For 8 crystals of space group Pmm2, the table gives the band gaps as calculated with PBE0@PBE in GPAW 26.7.0. All crystal structures were relaxed beforehand with LDA. The mean atomic mass follows from the formula and is not a calculated result.

| crystal | band gap (eV) | mean atomic mass (u) |
|---|---|---|
| ZrSnPb2O6 | 4.08 | 72.0 |
| LaNbPb2O6 | 3.49 | 74.2 |
| NbPb2BiO6 | 3.01 | 81.2 |
| AlGaIn2P4 | 2.86 | 56.3 |
| BeCdTeSe | 2.55 | 82.0 |
| ZnCdTeSe | 2.13 | 96.1 |
| AlGaIn2As4 | 1.80 | 78.3 |
| AlGaIn2Sb4 | 1.54 | 101.7 |

As a tendency, a smaller band gap is found together with a higher mean atomic mass. Against this tendency, LaNbPb2O6 has a higher mean atomic mass than AlGaIn2P4 (74.2 u and 56.3 u) and still a larger band gap (3.49 eV and 2.86 eV). Averaged over the 3 crystals that contain lead, the band gap is 3.53 eV. The remaining crystals average 2.18 eV. The band gap ranges from 1.54 eV for AlGaIn2Sb4 to 4.08 eV for ZrSnPb2O6. For AlGaIn2P4 2.86 eV, AlGaIn2As4 1.80 eV, AlGaIn2Sb4 1.54 eV, where only one element changes down a group, each step decreases the band gap.